### Crystals that contain selenium: formation energy, density and volume per atom

The table below gives the formation energy, density and volume per atom of 15 crystals that contain selenium, calculated with PET-OMAD-S in UPET.

\begin{tabular}{lrrr}
\hline
crystal & formation energy (eV/atom) & density (g/cm³) & volume per atom (Å³) \\
\hline
ZnCd7TeSe3S4 (Pm) & -0.5780 & 5.3 & 26.3 \\
ZnCd5SeS5 (P2) & -0.6451 & 4.9 & 24.2 \\
HfSnSe4 (Cmmm) & -0.6541 & 6.5 & 26.2 \\
Zn5Te4Se (R3m) & -0.4418 & 5.7 & 26.9 \\
GaIn2Te2Se (P3m1) & -0.3072 & 6.7 & 26.1 \\
Ge2BiSb3Te4Se4 (Cm) & -0.0950 & 6.3 & 29.1 \\
GaAgSiSe4 (I-4) & -0.4179 & 5.0 & 24.6 \\
NaLiAl2Se4 (C222\_1) & -0.9881 & 3.3 & 25.1 \\
Ge6Te3Se2S (C2/m) & -0.1555 & 6.0 & 23.1 \\
Y2Se3 (R-3c) & -1.8655 & 4.9 & 27.9 \\
ZnCd3TeSe3 (R3m) & -0.5217 & 5.7 & 28.0 \\
MgCd2Se3 (I-4m2) & -0.7793 & 4.9 & 27.5 \\
Sn4Te2SeS5 (Cm) & -0.3161 & 5.3 & 25.5 \\
NaGaTeSe (P4/mmm) & -0.3277 & 5.3 & 23.6 \\
MgZnSe2 (P6\_3mc) & -0.9247 & 4.2 & 24.2 \\
\hline
\end{tabular}

In most cases, going to a crystal with a higher formation energy also brings a higher density. The tendency does not hold everywhere. Take Sn4Te2SeS5 and HfSnSe4: Sn4Te2SeS5 has the higher formation energy, -0.3161 eV/atom against -0.6541 eV/atom, but its density of 5.3 g/cm³ is lower than the 6.5 g/cm³ of HfSnSe4. The formation energy hardly differs between ZnCd5SeS5 (-0.6451 eV/atom) and HfSnSe4 (-0.6541 eV/atom). The density, on the other hand, does: 4.9 g/cm³ against 6.5 g/cm³.